Computed volume per atom, density and formation energy across crystals of space group P6_3/mmc that contain carbon

For 7 crystals of space group P6_3/mmc that contain carbon, we calculated the volume per atom, density and formation energy with SevenNet-l3i5 as implemented in SevenNet.

| crystal | volume per atom (Å³) | density (g/cm³) | formation energy (eV/atom) |
|---|---|---|---|
| Zr2InC | 18.66 | 6.88 | -0.734 |
| Hf2InC | 17.91 | 11.21 | -0.752 |
| Ti2InC | 15.24 | 6.06 | -0.733 |
| Ta3SiC2 | 13.02 | 12.64 | -0.591 |
| Hf2Al3C4 | 11.87 | 7.55 | -0.565 |
| Nb2Al3C4 | 11.40 | 5.09 | -0.322 |
| Ta3Al3C5 | 11.29 | 9.14 | -0.360 |

In most cases, the crystals with the higher formation energy have the smaller volume per atom. Zr2InC and Hf2InC run against this tendency. Zr2InC has the higher formation energy of the two (-0.734 eV/atom against -0.752 eV/atom), yet its volume per atom is larger (18.66 Å³ against 17.91 Å³). The formation energy decreases steadily along the series Ti2InC -0.733 eV/atom, Zr2InC -0.734 eV/atom, Hf2InC -0.752 eV/atom, in which a single element moves down its group.